Below are the electron affinity, ionisation energy and minimum direct gap for 8 sheets that contain sulfur. I computed every value with SCAN in VASP 6.6.1. The crystal structures had been relaxed with r2SCAN+D3(BJ) before these calculations.

```
crystal,form,electron affinity (eV),ionisation energy (eV),minimum direct gap (eV)
Zr2PtSnS8,2 layers,5.4,6.782,1.41
Bi2S3,"turned 180°, S over Bi",5.3,6.362,1.07
HfPt2S6,2 layers,4.7,6.348,1.71
Bi2Sb2Te5S,single layer,4.4,5.166,1.05
In2SeS,single layer,4.3,6.379,2.13
W2MoS6,single layer,4.2,6.017,1.80
WS2,single layer,4.0,5.925,1.93
Sb2S2O,2 layers,3.6,5.458,1.89
```

The electron affinity and the minimum direct gap tend to move in opposite directions in this table, although a few rows break the pattern. Compare Zr2PtSnS8 and Bi2Sb2Te5S. The electron affinity of Zr2PtSnS8 is larger (5.4 eV against 4.4 eV), and still its minimum direct gap is larger (1.41 eV against 1.05 eV).

There is one more case of this kind. Although the electron affinity of In2SeS (4.3 eV) is larger than that of Sb2S2O (3.6 eV), the minimum direct gap of In2SeS is larger, 2.13 eV compared with 1.89 eV for Sb2S2O. I get the smallest minimum direct gap for Bi2Sb2Te5S (1.05 eV) and the largest minimum direct gap for In2SeS (2.13 eV).